**Numerical results for crystals that contain hafnium: densities of states near the Fermi level**

For 12 crystals that contain hafnium, the densities of states near the Fermi level were calculated with LDA, using FLEUR MaX-R8.1, and are listed below. Before these calculations, all structures had been relaxed with PBEsol. The calculations do not determine the mean atomic mass, which the formula gives.

```
crystal              DOS within 0.2 eV of the Fermi level (states/eV per atom)  mean atomic mass (u)
Hf2TiNbN4 (Pmmm)                                                         0.384                  69.2
ZrHfCN (P2_1/m)                                                          0.257                  73.9
HfTi3Si2Ge2 (Pm)                                                         0.291                  65.4
HfAl3 (Cu3Au type)                                                       0.447                  64.9
ZrHf2C3 (P-3m1)                                                          0.145                  80.7
Hf3CdN4 (Pm-3m)                                                          0.160                  88.0
Hf5Co4Ni (P4/mmm)                                                        0.975                 118.7
ZrHfC2 (P4/mmm)                                                          0.143                  73.4
HfMo4N5 (C2/m)                                                           0.373                  63.2
HfNi2 (cubic Laves)                                                      0.675                  98.6
Zr2HfNb2N5 (I4mm)                                                        0.345                  61.7
MgHfH3 (Cmcm)                                                            0.245                  41.2
```

Hf5Co4Ni shows the highest density of states near the Fermi level in the table, 0.975 states/eV per atom. The lowest density of states near the Fermi level, 0.143 states/eV per atom, belongs to ZrHfC2. No consistent trend connects the density of states near the Fermi level with the mean atomic mass here. For the 3 crystals that contain carbon, the mean density of states near the Fermi level is 0.182 states/eV per atom. The remaining entries average 0.433 states/eV per atom.